### Calculated density and lattice parameter a for crystals with the cubic perovskite structure

Calculations with revPBE in VASP gave the density and lattice parameter a of the 8 crystals with the cubic perovskite structure listed here. The column of mean atomic masses was obtained from the formulas, not from the calculations.

| crystal | density (g/cm³) | mean atomic mass (u) | a (Å) |
|---|---|---|---|
| KFeF3 | 3.35 | 30.4 | 4.222 |
| CsPbCl3 | 3.74 | 89.3 | 5.830 |
| CsCaF3 | 3.77 | 46.0 | 4.663 |
| CsSnI3 | 4.03 | 126.5 | 6.388 |
| SrVO3 | 5.27 | 37.3 | 3.895 |
| BaZrO3 | 5.94 | 55.3 | 4.260 |
| KTaO3 | 6.70 | 53.6 | 4.051 |
| GdVH3 | 6.93 | 42.2 | 3.699 |

The largest lattice parameter a was calculated for CsSnI3, at 6.388 Å, and the smallest lattice parameter a for GdVH3, at 3.699 Å. Crystals with a larger lattice parameter a tended to have a higher mean atomic mass as well. Compared with GdVH3, KFeF3 had a larger lattice parameter a, 4.222 Å against 3.699 Å, but a lower mean atomic mass, 30.4 u against 42.2 u, contrary to the tendency. Taken separately, the 3 crystals that contain caesium averaged 5.627 Å in lattice parameter a, while the others averaged 4.025 Å. revPBE usually gives volumes slightly larger than measured ones, so the densities here were expected to be slightly too low.